The table below lists the defect formation energy, maximum shift of a host atom and outward shift of the neighbours of 11 point defects in crystals that contain zirconium, calculated with MACE-MPA-0 in MACE.

```json
[
  {"crystal": "Zr2HfTiO8", "crystal structure": "I-4", "defect": "Hf-on-Zr antisite (4-fold site), cell of 24 atoms", "defect formation energy (eV)": -0.58, "max. shift of a host atom (Å)": 0.0, "mean outward shift of neighbours (Å)": 0.0},
  {"crystal": "ZrHf2TiO8", "crystal structure": "I-4", "defect": "Hf-on-Zr antisite, cell of 48 atoms", "defect formation energy (eV)": -0.59, "max. shift of a host atom (Å)": 0.0, "mean outward shift of neighbours (Å)": 0.0},
  {"crystal": "Zr4CN3", "crystal structure": "R-3m", "defect": "N-on-C antisite, cell of 32 atoms", "defect formation energy (eV)": -1.66, "max. shift of a host atom (Å)": 0.0, "mean outward shift of neighbours (Å)": 0.0},
  {"crystal": "Zr4AlInN2", "crystal structure": "P-6m2", "defect": "Al-on-In antisite, −2% biaxial strain in the (0001) plane, cell of 32 atoms", "defect formation energy (eV)": 0.02, "max. shift of a host atom (Å)": 0.0, "mean outward shift of neighbours (Å)": 0.0},
  {"crystal": "ZrTi2N3", "crystal structure": "P-3m1", "defect": "Zr-on-Ti antisite, cell of 24 atoms", "defect formation energy (eV)": 0.46, "max. shift of a host atom (Å)": 0.1, "mean outward shift of neighbours (Å)": 0.1},
  {"crystal": "ZrRu", "crystal structure": "CsCl type", "defect": "Ru-on-Zr antisite, cell of 32 atoms", "defect formation energy (eV)": 4.16, "max. shift of a host atom (Å)": 0.1, "mean outward shift of neighbours (Å)": 0.0},
  {"crystal": "ZrTiPb2O6", "crystal structure": "Imm2", "defect": "Zr-on-Ti antisite, cell of 40 atoms", "defect formation energy (eV)": -0.52, "max. shift of a host atom (Å)": 0.1, "mean outward shift of neighbours (Å)": 0.1},
  {"crystal": "Ba2ZrNbO6", "crystal structure": "P4/mmm", "defect": "Ba vacancy, cell of 29 atoms", "defect formation energy (eV)": 2.39, "max. shift of a host atom (Å)": 0.1, "mean outward shift of neighbours (Å)": 0.1},
  {"crystal": "Zr3HfO8", "crystal structure": "Pmm2", "defect": "Zr vacancy (site 2 of 2), cell of 23 atoms", "defect formation energy (eV)": 15.16, "max. shift of a host atom (Å)": 0.3, "mean outward shift of neighbours (Å)": 0.3},
  {"crystal": "ZrTiAl2Sb2", "crystal structure": "F222", "defect": "Ti-on-Sb antisite, cell of 36 atoms", "defect formation energy (eV)": 0.16, "max. shift of a host atom (Å)": 0.3, "mean outward shift of neighbours (Å)": -0.1},
  {"crystal": "ZrPI", "crystal structure": "–", "defect": "Zr vacancy, sheet, cell of 35 atoms", "defect formation energy (eV)": 4.00, "max. shift of a host atom (Å)": 2.2, "mean outward shift of neighbours (Å)": -0.7}
]
```

The maximum shift of a host atom and the defect formation energy tend to increase together: crystals with a larger maximum shift of a host atom mostly show a higher defect formation energy. Compared with the Ru-on-Zr antisite in ZrRu, the Ti-on-Sb antisite in ZrTiAl2Sb2 has the larger maximum shift of a host atom (0.3 Å against 0.1 Å) and nevertheless the lower defect formation energy (0.16 eV against 4.16 eV), contrary to the tendency. The defects considered are neutral. Their energies are given for atoms exchanged with the pure elements.